The rows hold 7 crystals of space group Pmn2_1. Their band gap on the k-point mesh and maximum atomic spin moment are calculated values, obtained with r2SCAN in VASP. The structures were relaxed beforehand with PBE+U. Gaps under 0.1 eV are given as zero.

```
crystal   gap on the k-point mesh (eV)  max. spin moment of an atom (μB)
MnB4O7                             4.0                              4.61
KNa4MnO4                           1.4                              3.58
VMnAgO5                            0.2                              3.44
Na5CoO4                            0.8                              2.91
KNa4CrO4                           0.6                              2.74
Cr2TlO5                            0.1                              1.91
CsV3SbO9                           0.3                              1.11
```

MnB4O7 has the largest maximum atomic spin moment in the table, 4.61 μB. CsV3SbO9 has the smallest maximum atomic spin moment, 1.11 μB. Crystals with a larger maximum atomic spin moment tend to have a larger band gap on the k-point mesh. One exception is VMnAgO5. Its maximum atomic spin moment is larger than that of KNa4CrO4, 3.44 μB against 2.74 μB. Yet its band gap on the k-point mesh is smaller, 0.2 eV against 0.6 eV. Averaged over the 3 crystals that contain manganese, the maximum atomic spin moment is 3.88 μB. Over all other crystals it is 2.17 μB.